## Results for point defects in crystals that contain palladium: substitution energy and density of states near the Fermi level

The following table contains 11 point defects in crystals that contain palladium. For each, the substitution energy and density of states near the Fermi level were computed with PBEsol in GPAW 26.7.0.

| crystal | crystal structure | defect | substitution energy (eV) | DOS within 0.4 eV of the Fermi level (states/eV per atom) |
|---|---|---|---|---|
| ScTaPd6 | P4/mmm | Cd-doped, cell of 32 atoms | 1.45 | 0.14 |
| CaPd3O4 | Pm-3n | F-doped, cell of 32 atoms | 0.17 | 0.23 |
| Al3Pd2 | C2/m | Au-doped, −1.5% biaxial strain in the (11-20) plane, cell of 30 atoms | 0.83 | 0.24 |
| LiGa2Pd | Heusler | Co-doped, cell of 32 atoms | 0.90 | 0.27 |
| NiPdSiGe | P2_1 | Cu-doped, cell of 32 atoms | 0.98 | 0.35 |
| NiPdSi | P-62m | Zn-doped, cell of 27 atoms | 1.97 | 0.37 |
| TiPdSi2 | Pmn2_1 | Ge-doped, cell of 32 atoms | 0.39 | 0.46 |
| BaPd2As2 | I4/mmm | Co-doped, cell of 25 atoms | 0.82 | 0.56 |
| PdSe2 | Pa-3 | Rh-doped, cell of 24 atoms | −0.50 | 0.57 |
| PdIrGe | P4/nmm | Bi-doped, cell of 24 atoms | 1.13 | 0.69 |
| Co5Pd | R32 | Ru-doped, cell of 24 atoms | 0.65 | 1.02 |

The highest substitution energy in the table belongs to Zn-doped NiPdSi (1.97 eV), the lowest to Rh-doped PdSe2 (−0.50 eV). The substitution energy and the density of states near the Fermi level do not appear to be related in any systematic way here.